Density of states near the Fermi level and maximum atomic spin moment for a set of point defects in crystals that contain copper

Calculations with PBEsol in Quantum ESPRESSO 7.5 were performed for 11 point defects in crystals that contain copper, and the resulting density of states near the Fermi level and maximum atomic spin moment are collected in the table below.

| crystal | crystal structure | defect | DOS within 0.4 eV of the Fermi level (states/eV per atom) | max. spin moment of an atom (μB) |
|---|---|---|---|---|
| CuAu3 | P4/mmm | Fe-doped, cell of 32 atoms | 0.370 | 3.062 |
| CoCuPt | P3m1 | 11.1% Ru | 0.985 | 1.858 |
| Co3Cu3Pt2 | P4mm | 12.5% Ir | 0.859 | 1.850 |
| Co2NiCu | Pmm2 | 12.5% Pt | 1.079 | 1.754 |
| CoCu5 | P-3m1 | 5% Pd | 0.563 | 1.709 |
| Co5Cu | P-62m | 25% Ni | 0.850 | 1.689 |
| CoNiCu | P3m1 | 11.1% Li | 1.022 | 1.687 |
| CoCuO4 | Cmmm | Au-doped, cell of 24 atoms | 0.664 | 0.970 |
| AlCoCu | half-Heusler | 12.5% Zn | 1.158 | 0.864 |
| Al5Co2NiCu2 | P4mm | 20% Si | 0.375 | 0.521 |
| Zn2CdCuO4 | P3m1 | 6.25% F | 0.351 | 0.002 |

The highest density of states near the Fermi level in the table is found for AlCoCu with 12.5% Zn (1.158 states/eV per atom), the lowest for Zn2CdCuO4 with 6.25% F (0.351 states/eV per atom). No consistent connection is found between the maximum atomic spin moment and the density of states near the Fermi level of the crystals listed. CoCu5 with 5% Pd (maximum atomic spin moment 1.709 μB, density of states near the Fermi level 0.563 states/eV per atom) and CoNiCu with 11.1% Li (maximum atomic spin moment 1.687 μB, density of states near the Fermi level 1.022 states/eV per atom) agree closely in the first property but not in the second.